Table of density of states near the Fermi level, elastic constant C12 and longitudinal speed of sound, calculated with PBE in VASP, covering 8 crystals that contain titanium.

| crystal | structure | DOS within 0.2 eV of the Fermi level (states/eV per atom) | C12 (GPa) | longitudinal speed of sound (km/s) |
|---|---|---|---|---|
| Mg7Ti | Fm-3m | 0.595 | 36 | 5.9 |
| TiAl2 | fluorite | 0.666 | 66 | 5.4 |
| TiAl2Co2 | I4/mmm | 0.880 | 74 | 6.5 |
| TiAs | P6_3/mmc | 0.470 | 75 | 6.1 |
| Ba2TiTaO6 | Fm-3m | 0.239 | 97 | 6.3 |
| TiVC | R3m | 0.889 | 110 | 6.7 |
| TiVC2 | P4/mmm | 0.432 | 165 | 10.1 |
| TiNbB2 | P4/mmm | 0.358 | 181 | 8.1 |

The highest elastic constant C12 in the table is that of TiNbB2 (181 GPa), the lowest that of Mg7Ti (36 GPa). Where the longitudinal speed of sound is higher, the elastic constant C12 tends to be higher as well. Against the trend, Mg7Ti has an elastic constant C12 of 36 GPa, lower than the 66 GPa of TiAl2, even though its longitudinal speed of sound of 5.9 km/s is higher than the 5.4 km/s of TiAl2.